**Band gaps of crystals that contain oxygen**

Here we have 11 crystals that contain oxygen, and the table gives their band gaps as we calculate them with r2SCAN in VASP. The structures we start from come out of an earlier relaxation with LDA, not with the method used here. We don't compute the mean atomic mass. It follows directly from the chemical formula.

| crystal | structure | mean atomic mass (u) | band gap (eV) |
|---|---|---|---|
| ZrHf3O8 | C2/m | 63 | 4.39 |
| BaSrZr2O6 | P4/mmm | 50 | 3.90 |
| Mg2TiGeO6 | R3 | 27 | 3.84 |
| In2Si2O7 | C2/m | 36 | 3.79 |
| Zr3TiO8 | Pmm2 | 37 | 3.12 |
| ScNbO4 | P-4m2 | 34 | 2.27 |
| TaSbO5 | Pm | 55 | 2.09 |
| AgBiO2 | C2/m | 87 | 1.41 |
| LiNb2O5 | Cmcm | 34 | 0.00 |
| La2AlFeO6 | Fm-3m | 46 | 0.00 |
| MoO2 | P4_2/mnm | 43 | 0.00 |

If we split the table, the 3 crystals that contain zirconium average 3.80 eV in band gap, while the rest average 1.68 eV. Sorting by band gap doesn't sort the crystals by mean atomic mass in any clear way. These calculations do not tell us whether all of these crystals can be made, and some of them exist only on paper.